Here I collect 7 films that contain silver together with their work function and density of states near the Fermi level. All values come from my own WC calculations in SIESTA 5.4.2. The geometries used here come from an earlier relaxation with PBEsol, which is a different method.

```
crystal         crystal structure                     film  work function (eV)  DOS within 0.2 eV of the Fermi level (states/eV per atom)
AlAg(11-20)                  R-3m                    5.8 Å                 3.9                                                       0.31
AgAu2(010)                   Immm                    4.1 Å                 5.1                                                       0.31
Ni3Cu4Ag2(010)                  –  11 Å, Ag at the surface                 4.7                                                       0.74
TiAl5AgW2(010)               Fmm2                    6.7 Å                 4.3                                                       0.83
ScAg(110)               CsCl type                    9.6 Å                 3.1                                                       1.04
CoAg(11-20)               WC type                    9.3 Å                 4.1                                                       1.18
AgAuPt2(010)                 C2/m                    4.2 Å                 4.8                                                       1.22
```

Knowing the density of states near the Fermi level of a crystal in this table tells us little about its work function. Of the crystals in the table, AgAu2(010) has the largest work function (5.1 eV) and ScAg(110) the smallest (3.1 eV).